Crystals that contain niobium: volume per atom and density of states near the Fermi level

The table below lists 15 crystals that contain niobium. For each crystal it gives the volume per atom and density of states near the Fermi level. All values were calculated with r2SCAN+D3(BJ) in the unnamed plane-wave code.

```
crystal  structure  volume per atom (Å³)  DOS within 0.2 eV of the Fermi level (states/eV per atom)
NbH5          I4/m                 5.939                                                       0.29
NbB2        P6/mmm                 9.115                                                       0.32
NbN        WC type                10.744                                                       0.09
HfNb3N4     I4/mmm                10.834                                                       0.45
NbP2        P6/mmm                14.458                                                       0.64
Nb2CuRu       Cmmm                15.095                                                       0.76
NbRh        P4/mmm                15.407                                                       0.77
NbMo          Cmmm                16.405                                                       0.59
NbMoS4          Cm                18.471                                                       0.46
TiNbS4       P-6m2                19.365                                                       0.47
NbS2           R3m                19.440                                                       0.92
Nb3SeS5         R3                19.744                                                       0.60
NbSnS4       P-6m2                20.997                                                       0.60
NbTeS          R3m                23.239                                                       0.99
NbTe2     P6_3/mmc                27.195                                                       0.98
```

The volume per atom is largest for NbTe2. Its value is 27.195 Å³. The volume per atom is smallest for NbH5. Its value is 5.939 Å³. A pattern appears when we sort by density of states near the Fermi level. As the density of states near the Fermi level becomes higher, the volume per atom mostly becomes larger. Some crystals may break the pattern. Take NbP2 and NbMoS4 as a counterexample. Their density of states near the Fermi level values are 0.64 states/eV per atom and 0.46 states/eV per atom. Their volume per atom values are 14.458 Å³ and 18.471 Å³. So NbP2 has the higher density of states near the Fermi level, but its volume per atom is smaller. Now split the table into two groups. 6 crystals contain sulfur. Their mean volume per atom is 20.209 Å³. The remaining crystals have a mean volume per atom of 13.910 Å³.